**Maximum gap near the Fermi level, change in volume per atom and distance to the site's neighbours of boron-doped crystals**

Each row gives maximum gap near the Fermi level, change in volume per atom and distance to the site's neighbours for one of 11 boron-doped crystals. The numbers were calculated with PBEsol, using VASP.

```
crystal	crystal structure	defect	max. gap near the Fermi level (eV)	change in volume (%)	mean distance to neighbours (Å)
BeO	P4_2/mnm	B-doped, cell of 32 atoms	6.717	1.499	1.51
SnC	P6_3mc	B-doped, cell of 32 atoms	0.619	0.862	2.20
ZnBe3O4	I-42m	B-doped, +0.5% biaxial strain in the (001) plane, cell of 40 atoms	4.223	-0.071	1.51
BeF2	P6_222	B-doped, cell of 27 atoms	7.728	-0.161	1.42
Sc2AlN3	Cmc2_1	B-doped, cell of 36 atoms	1.006	-0.291	1.77
Si5GeN8	Pm	B-doped, cell of 28 atoms	3.959	-2.437	1.61
Si4Ge	R-3m	B-doped, cell of 30 atoms	0.350	-2.804	2.10
SiGe	I-4m2	B-doped, cell of 30 atoms	0.279	-2.971	2.09
GaN	wurtzite	B-doped, cell of 36 atoms	2.002	-3.193	1.65
Si13Ge	Cm	B-doped, cell of 28 atoms	0.298	-3.341	2.06
Si3GeO8	C2	B-doped, cell of 24 atoms	4.520	-6.101	1.46
```

On the whole, the distance to the site's neighbours is smaller in crystals whose maximum gap near the Fermi level is larger. B-doped SnC and B-doped SiGe go against this tendency. B-doped SnC has the larger maximum gap near the Fermi level (0.619 eV against 0.279 eV), but its distance to the site's neighbours is larger (2.20 Å against 2.09 Å).

Of all entries, B-doped BeF2 has the largest maximum gap near the Fermi level, 7.728 eV. B-doped SiGe has the smallest one, 0.279 eV. Among the entries, 3 contain beryllium. Their maximum gap near the Fermi level averages 6.223 eV, while the other crystals average 1.629 eV.